## Results for films that contain gallium: minimum direct gap, electron affinity and surface energy

Computed values of the minimum direct gap, electron affinity and surface energy are given for 7 films that contain gallium. We used PBEsol within GPAW.

| crystal | crystal structure | film | minimum direct gap (eV) | electron affinity (eV) | surface energy (J/m²) |
|---|---|---|---|---|---|
| Al2GaSb3(11-20) | P3m1 | 8.7 Å | 1.1 | 4.164 | 0.60 |
| GaBSb2(11-20) | P3m1 | 7.9 Å | 0.7 | 4.250 | 0.43 |
| Ga3SbAsP(11-20) | P3m1 | 8.1 Å | 1.2 | 3.955 | 0.61 |
| CsGaSe3(010) | P2_1/c | 19.2 Å | 1.8 | 2.562 | 0.11 |
| AlGaS3(100) | C2/m | 7.6 Å | 0.8 | 5.495 | 0.15 |
| Ga2AsN(11-20) | P3m1 | 7.1 Å | 0.7 | 4.305 | 0.29 |
| GaInSbAs(11-20) | P3m1 | 6.5 Å | 1.1 | 4.396 | 0.51 |

A larger minimum direct gap usually goes with a smaller electron affinity in this set. The trend does not hold for GaInSbAs(11-20) and GaBSb2(11-20). GaInSbAs(11-20) has a minimum direct gap of 1.1 eV, which is larger than the 0.7 eV of GaBSb2(11-20). Its electron affinity of 4.396 eV is still larger than the 4.250 eV of GaBSb2(11-20).